### Table of mean nearest-neighbour distance and density for crystals of three elements

The following table covers 7 crystals of three elements and gives their mean nearest-neighbour distance and density as calculated with PET-MAD-S 1.6 in UPET 0.3.1. Unlike the other columns, the mean atomic mass follows from the formula rather than from the calculations.

<table>
<tr><th>crystal</th><th>structure</th><th>mean nearest-neighbour distance (Å)</th><th>mean atomic mass (u)</th><th>density (g/cm³)</th></tr>
<tr><td>MgCdTe2</td><td>Cm</td><td>2.80</td><td>98.0</td><td>4.73</td></tr>
<tr><td>ZnGeSb2</td><td>R3m</td><td>2.63</td><td>95.4</td><td>5.51</td></tr>
<tr><td>AlGa5Sb6</td><td>P3m1</td><td>2.66</td><td>92.2</td><td>5.28</td></tr>
<tr><td>Ge2PbC</td><td>R3m</td><td>2.18</td><td>91.1</td><td>7.22</td></tr>
<tr><td>BaZrS3</td><td>cubic perovskite</td><td>2.72</td><td>64.9</td><td>4.24</td></tr>
<tr><td>K2Sn2O3</td><td>I2_13</td><td>2.29</td><td>51.9</td><td>4.15</td></tr>
<tr><td>Mg10AlTl</td><td>C2</td><td>3.10</td><td>39.5</td><td>2.97</td></tr>
</table>

At 7.22 g/cm³, the density of Ge2PbC is the highest in the set. Mg10AlTl has the lowest, 2.97 g/cm³. The density and the mean atomic mass mostly increase together across the table.

Ge2PbC and MgCdTe2 go the other way. Ge2PbC has the higher density, 7.22 g/cm³ against 4.73 g/cm³, and still its mean atomic mass is lower, 91.1 u against 98.0 u. Although MgCdTe2 has heavier atoms than Ge2PbC, it has the lower density. The volume per atom explains this fully: 34.40 Å³ for MgCdTe2 against 20.96 Å³ for Ge2PbC. Density equals mean atomic mass over volume per atom, so the larger volume outweighs the heavier atoms.